### Table of density and volume per atom for crystals of space group F-43m

15 crystals of space group F-43m. Columns: density and volume per atom. Values calculated with PBE, run in VASP 6.6.1. The mean atomic mass column comes from the formula, not from the calculations.

```json
[
  {"crystal": "La4ZnCu", "mean atomic mass (u)": 114, "density (g/cm³)": 6.096, "volume per atom (Å³)": 31.08},
  {"crystal": "Sb3S5", "mean atomic mass (u)": 66, "density (g/cm³)": 2.953, "volume per atom (Å³)": 36.94},
  {"crystal": "WSiGe4", "mean atomic mass (u)": 84, "density (g/cm³)": 7.830, "volume per atom (Å³)": 17.76},
  {"crystal": "BeSe", "mean atomic mass (u)": 44, "density (g/cm³)": 3.186, "volume per atom (Å³)": 22.93},
  {"crystal": "CsAs2", "mean atomic mass (u)": 94, "density (g/cm³)": 4.356, "volume per atom (Å³)": 35.93},
  {"crystal": "In5O", "mean atomic mass (u)": 98, "density (g/cm³)": 6.203, "volume per atom (Å³)": 26.33},
  {"crystal": "GeBiO4", "mean atomic mass (u)": 58, "density (g/cm³)": 7.783, "volume per atom (Å³)": 12.29},
  {"crystal": "RbLiAlH4", "mean atomic mass (u)": 18, "density (g/cm³)": 1.621, "volume per atom (Å³)": 18.06},
  {"crystal": "BeSnAs4", "mean atomic mass (u)": 71, "density (g/cm³)": 5.641, "volume per atom (Å³)": 20.97},
  {"crystal": "SiP5", "mean atomic mass (u)": 30, "density (g/cm³)": 3.355, "volume per atom (Å³)": 15.09},
  {"crystal": "Al2Co", "mean atomic mass (u)": 38, "density (g/cm³)": 3.953, "volume per atom (Å³)": 15.81},
  {"crystal": "Zr2NbTe4", "mean atomic mass (u)": 112, "density (g/cm³)": 4.786, "volume per atom (Å³)": 38.95},
  {"crystal": "SbSe2", "mean atomic mass (u)": 93, "density (g/cm³)": 5.777, "volume per atom (Å³)": 26.80},
  {"crystal": "Nb5O", "mean atomic mass (u)": 80, "density (g/cm³)": 7.259, "volume per atom (Å³)": 18.32},
  {"crystal": "Al5Rh", "mean atomic mass (u)": 40, "density (g/cm³)": 4.111, "volume per atom (Å³)": 16.01}
]
```

Where the mean atomic mass is higher, the volume per atom is mostly larger too. Counterexample: mean atomic mass of GeBiO4 is higher than that of RbLiAlH4 (58 u, 18 u), yet the volume per atom of GeBiO4 is smaller (12.29 Å³, 18.06 Å³). Mean volume per atom: 16.63 Å³ for the 3 crystals that contain aluminium, 25.28 Å³ for the others. The largest volume per atom belongs to Zr2NbTe4 (38.95 Å³) and the smallest to GeBiO4 (12.29 Å³). Volumes from PBE tend to be slightly larger than measured ones, which makes the densities slightly too low.